Calculations with VASP at the TPSS level supply the mean nearest-neighbour distance and density of states near the Fermi level of the 8 crystals of space group Pm-3m assembled in the table.

| crystal | mean nearest-neighbour distance (Å) | DOS within 0.2 eV of the Fermi level (states/eV per atom) |
|---|---|---|
| InNi3N | 2.0844 | 0.4 |
| S | 2.5908 | 0.5 |
| Sc4CN3 | 2.2772 | 0.2 |
| Hf3TaC4 | 2.2952 | 0.2 |
| In4CN3 | 2.3592 | 0.3 |
| Ti3AlGe | 2.5106 | 0.9 |
| Ba3GaO | 2.9337 | 1.0 |
| Ti3AlB | 2.3012 | 0.6 |

The data suggest that the density of states near the Fermi level is generally higher in crystals whose mean nearest-neighbour distance is larger. A counterexample is provided by Hf3TaC4, whose mean nearest-neighbour distance is larger than that of InNi3N (2.2952 Å against 2.0844 Å) while its density of states near the Fermi level is lower (0.2 states/eV per atom against 0.4 states/eV per atom). With almost matching mean nearest-neighbour distances of 2.2952 Å and 2.3012 Å, Hf3TaC4 and Ti3AlB nonetheless differ distinctly in density of states near the Fermi level (0.2 states/eV per atom versus 0.6 states/eV per atom). InNi3N has the smallest mean nearest-neighbour distance in the table, 2.0844 Å, whereas that of Ba3GaO, 2.9337 Å, is the largest.